## Films with (110) faces that contain silicon: calculated surface energy and mean nearest-neighbour distance

Below are 18 films with (110) faces that contain silicon. Their surface energy and mean nearest-neighbour distance come from PBE calculations carried out in the unnamed plane-wave code.

```
crystal          crystal structure    film  surface energy (J/m²)  mean nearest-neighbour distance (Å)
Ti2SiGe(110)                  P2/m   6.8 Å                   1.24                                 2.59
TiVSi2Ge2(110)                F222   8.4 Å                   1.91                                 2.51
MnAlNiSi(110)                F-43m   4.0 Å                   1.24                                 2.42
HfTiSi2(110)                P2_1/m  12.0 Å                   2.08                                 2.51
Si2GeSn(110)                P4/mmm  10.9 Å                   0.28                                 2.64
VSiGe(110)                    F222   8.2 Å                   1.88                                 2.48
VCoSi(110)            half-Heusler  15.3 Å                   2.69                                 2.31
HfSiO4(110)               I4_1/amd   4.7 Å                   1.18                                 1.74
WSiGe(110)                    I4mm   7.0 Å                   1.90                                 2.55
CoSi(110)                CsCl type   5.9 Å                   0.93                                 2.37
MoSiGe(110)                   I4mm  11.6 Å                   1.91                                 2.58
ZrTiSi4(110)                  F222   4.3 Å                   1.74                                 2.48
Na2CdSi(110)                 F-43m  12.3 Å                   0.30                                 2.91
Ni2Si(110)            antifluorite   9.4 Å                   1.55                                 2.28
GdScSi2(110)                  Amm2   8.4 Å                   1.10                                 2.62
SiGeO4(110)                 C222_1   5.1 Å                   0.54                                 1.67
W2MoSi4Ge2(110)               Imm2   9.3 Å                   2.25                                 2.55
ZrSi2(110)                    Fddd   6.6 Å                   1.96                                 2.50
```

Na2CdSi(110) has the largest mean nearest-neighbour distance in the table, 2.91 Å, and SiGeO4(110) the smallest, 1.67 Å. The mean nearest-neighbour distance and the surface energy vary here without a clear connection. The mean nearest-neighbour distance is 2.31 Å for VCoSi(110) and 2.28 Å for Ni2Si(110), nearly the same. The surface energy, however, is 2.69 J/m² for VCoSi(110) and 1.55 J/m² for Ni2Si(110).